The table lists the mean nearest-neighbour distance, formation energy and density of 16 crystals that contain molybdenum, calculated with PBEsol in SIESTA. The mean atomic mass is not a calculated result. It follows from the formula.

<table>
<tr><th>crystal</th><th>mean nearest-neighbour distance (Å)</th><th>formation energy (eV/atom)</th><th>mean atomic mass (u)</th><th>density (g/cm³)</th></tr>
<tr><td>Cr2Mo5 (Fmmm)</td><td>2.5878</td><td>0.0831</td><td>83</td><td>9.7</td></tr>
<tr><td>NbWMo2 (Heusler)</td><td>2.7464</td><td>-0.1090</td><td>117</td><td>12.2</td></tr>
<tr><td>Ni3Mo (Pmmn)</td><td>2.4839</td><td>-0.1346</td><td>68</td><td>9.9</td></tr>
<tr><td>AlFe2Mo (Heusler)</td><td>2.5085</td><td>-0.1931</td><td>59</td><td>8.0</td></tr>
<tr><td>VAlMo (I4mm)</td><td>2.6189</td><td>-0.1981</td><td>58</td><td>6.6</td></tr>
<tr><td>TaCo3Ni3Mo (Pm)</td><td>2.4675</td><td>-0.2226</td><td>79</td><td>11.4</td></tr>
<tr><td>FeMo4Se8 (F-43m)</td><td>2.4328</td><td>-0.4863</td><td>82</td><td>6.9</td></tr>
<tr><td>TiCo2MoSi2 (P2_1/m)</td><td>2.3525</td><td>-0.7477</td><td>53</td><td>7.1</td></tr>
<tr><td>ZrW2MoN4 (P3m1)</td><td>2.1718</td><td>-0.9633</td><td>76</td><td>12.2</td></tr>
<tr><td>AlW3MoS8 (R3m)</td><td>2.3230</td><td>-0.9771</td><td>72</td><td>6.8</td></tr>
<tr><td>Mg2MoP2F (P-6m2)</td><td>2.1814</td><td>-1.0401</td><td>38</td><td>3.7</td></tr>
<tr><td>TiMoPb2O6 (Fm-3m)</td><td>2.1431</td><td>-2.1054</td><td>65</td><td>8.8</td></tr>
<tr><td>CaMoSnO6 (P312)</td><td>2.0013</td><td>-2.1742</td><td>39</td><td>4.8</td></tr>
<tr><td>SrMoO3 (I4/mcm)</td><td>2.1414</td><td>-2.6519</td><td>46</td><td>6.2</td></tr>
<tr><td>SrMoO3 (cubic perovskite)</td><td>2.1414</td><td>-2.7260</td><td>46</td><td>6.2</td></tr>
<tr><td>BaSrMo2O6 (P4/mmm)</td><td>2.1478</td><td>-2.7355</td><td>51</td><td>6.7</td></tr>
</table>

NbWMo2 has the largest mean nearest-neighbour distance in the table (2.7464 Å), and CaMoSnO6 has the smallest mean nearest-neighbour distance (2.0013 Å). Where the mean nearest-neighbour distance is larger, the formation energy is usually higher too. BaSrMo2O6 has a larger mean nearest-neighbour distance than CaMoSnO6 (2.1478 Å against 2.0013 Å). Its formation energy is nevertheless lower: -2.7355 eV/atom against -2.1742 eV/atom. Although ZrW2MoN4 and TiMoPb2O6 are close in mean nearest-neighbour distance (2.1718 Å and 2.1431 Å), the formation energy of ZrW2MoN4 is -0.9633 eV/atom and that of TiMoPb2O6 is -2.1054 eV/atom.

The results do not establish that every crystal can be made. Some of them exist only on paper.